Below are 8 crystals of space group F-43m that contain chlorine, each with its Debye temperature, shear modulus, bulk modulus and formation energy as calculated with PBEsol in VASP 6.6.1.

| crystal | elastic Debye temperature (K) | shear modulus (GPa) | bulk modulus (GPa) | formation energy (eV/atom) |
|---|---|---|---|---|
| CsRbNaYCl6 | 203.66 | 11.0 | 21.2 | -2.1686 |
| CsRbLiInCl6 | 217.34 | 13.3 | 24.4 | -1.6974 |
| CsKSnCl6 | 154.30 | 6.5 | 12.4 | -1.5496 |
| Li4ZnCdCl8 | 257.34 | 12.7 | 34.1 | -1.5462 |
| RbKWCl6 | 165.21 | 8.1 | 15.9 | -1.3790 |
| CsRbPtCl6 | 143.84 | 7.2 | 12.4 | -1.3228 |
| CsRbAgSbCl6 | 179.86 | 10.3 | 31.0 | -1.3178 |
| CsRbPdCl6 | 155.02 | 7.2 | 12.7 | -1.2668 |

Ranking the crystals by Debye temperature and by bulk modulus gives broadly similar orders, with a higher Debye temperature usually meaning a higher bulk modulus. The tendency does not hold between CsRbNaYCl6 and CsRbAgSbCl6: the Debye temperature is 203.66 K for CsRbNaYCl6 and 179.86 K for CsRbAgSbCl6, but the bulk modulus is 21.2 GPa for CsRbNaYCl6 and 31.0 GPa for CsRbAgSbCl6, so CsRbNaYCl6 has the lower bulk modulus.